Calculated mean nearest-neighbour distance and band gap of sheets that contain antimony

Using PBE as implemented in VASP 6.6.1, we obtain the mean nearest-neighbour distance and band gap of 7 sheets that contain antimony, shown in the table.

| crystal | mean nearest-neighbour distance (Å) | band gap (eV) |
|---|---|---|
| Fe2SbPSe6 | 2.354 | 0.000 |
| AlSb | 2.574 | 0.588 |
| SrSbSe3 | 2.657 | 1.332 |
| Sb4P3I3 | 2.747 | 0.675 |
| MnBiSbSe4 | 2.785 | 0.382 |
| ScBi3Sb4Te8Se4 | 2.932 | 0.801 |
| GaSb3Te6 | 2.956 | 0.000 |

The mean nearest-neighbour distance and the band gap show no clear relation in this table.